### Crystals that contain indium: band gaps

For 6 crystals that contain indium we computed the band gaps at the PBEsol+D3 level in SIESTA 5.4.2. The results are given in the following table. The geometries come from an earlier relaxation with r2SCAN+D3(BJ). The mean atomic mass column is derived from the formula alone and is not part of the computed results.

| crystal | structure | mean atomic mass (u) | band gap (eV) |
|---|---|---|---|
| GaIn7Se8 | Cm | 94 | 0.348 |
| GaIn3TeSe3 | Pm | 97 | 0.272 |
| Ga7InSe8 | Cm | 77 | 0.800 |
| GaInSe2 | Cm | 86 | 0.563 |
| GaInS2 | P-3m1 | 62 | 1.038 |
| InSe | P-6m2 | 97 | 0.339 |

The band gap and the mean atomic mass mostly move in opposite directions here. A crystal with a larger band gap usually has a lower mean atomic mass. Looking at the band gap, GaInS2 comes out on top with 1.038 eV, and GaIn3TeSe3 comes last with 0.272 eV.